# Crystals of space group I-42m that contain selenium, with calculated density, lattice parameter a and formation energy

For 7 crystals of space group I-42m that contain selenium, the density, lattice parameter a and formation energy were calculated with PET-OMat-S, using UPET 0.3.1. The results are given in the following table.

| crystal | density (g/cm³) | a (Å) | formation energy (eV/atom) |
|---|---|---|---|
| Au3AsSe4 | 7.7 | 5.98 | 0.0351 |
| CdCu2SnSe4 | 5.5 | 5.90 | −0.3701 |
| MnCu2SnSe4 | 5.3 | 5.80 | −0.3342 |
| ScZn2CuSe4 | 4.8 | 5.74 | −0.8269 |
| HfCoCu2Se4 | 6.2 | 5.72 | −0.4351 |
| MgCu2SiSe4 | 4.6 | 5.71 | −0.5310 |
| MnGa2Se4 | 4.7 | 5.53 | −0.5578 |

The lattice parameter a ranges from 5.53 Å for MnGa2Se4 to 5.98 Å for Au3AsSe4. A higher formation energy mostly goes together with a larger lattice parameter a in this table. MgCu2SiSe4 and ScZn2CuSe4 do not follow the tendency. The formation energy is −0.5310 eV/atom for MgCu2SiSe4 and −0.8269 eV/atom for ScZn2CuSe4, so higher for MgCu2SiSe4, while the lattice parameter a of MgCu2SiSe4 (5.71 Å) is smaller than that of ScZn2CuSe4 (5.74 Å).